## Films that contain gallium: band gap, ionisation energy and surface energy

The table below lists the band gap, ionisation energy and surface energy of 12 films that contain gallium, all calculated with PBE in GPAW 26.7.0 with local orbitals.

\begin{tabular}{lrrrrr}
\hline
crystal & crystal structure & film & band gap (eV) & ionisation energy (eV) & surface energy (J/m²) \\
\hline
Ga2BiSb(11-20) & R3m & 4.5 Å & 0.853 & 4.42 & 0.3 \\
Ga2In3As5(010) & Cm & 4.2 Å & 1.562 & 5.04 & 0.4 \\
GaCuSeS(11-20) & P3m1 & 7.9 Å & 0.432 & 4.76 & 0.2 \\
GaInSb2(11-20) & R3m & 4.5 Å & 1.079 & 4.67 & 0.3 \\
Ga5Sb4As(100) & Imm2 & 4.3 Å & 1.089 & 4.73 & 0.4 \\
GaIn2Sb3(100) & I-4m2 & 4.6 Å & 0.821 & 4.60 & 0.3 \\
GaSb(10-10) & wurtzite & 11.4 Å & 0.480 & 4.36 & 0.4 \\
GaAlSb2(11-20) & R3m & 4.4 Å & 1.231 & 4.79 & 0.4 \\
GaInSbAs(11-20) & R3m & 4.4 Å & 1.276 & 4.83 & 0.4 \\
LiGaS2(11-20) & R3m & 9.0 Å & 1.920 & 5.81 & 0.3 \\
AlGa2Sb3(100) & Imm2 & 4.4 Å & 1.150 & 4.75 & 0.4 \\
GaAs(11-20) & wurtzite & 8.1 Å & 1.451 & 5.10 & 0.5 \\
\hline
\end{tabular}

The band gap and the ionisation energy tend to rise together: a larger band gap mostly goes with a higher ionisation energy. One case running against this is Ga2BiSb(11-20), whose band gap (0.853 eV) exceeds that of GaCuSeS(11-20) (0.432 eV) while its ionisation energy (4.42 eV) is lower than that of GaCuSeS(11-20) (4.76 eV). The ionisation energy ranges from 4.36 eV for GaSb(10-10) up to 5.81 eV for LiGaS2(11-20). If we separate out the 8 crystals that contain antimony, their mean ionisation energy comes to 4.64 eV, compared with 5.18 eV for the rest.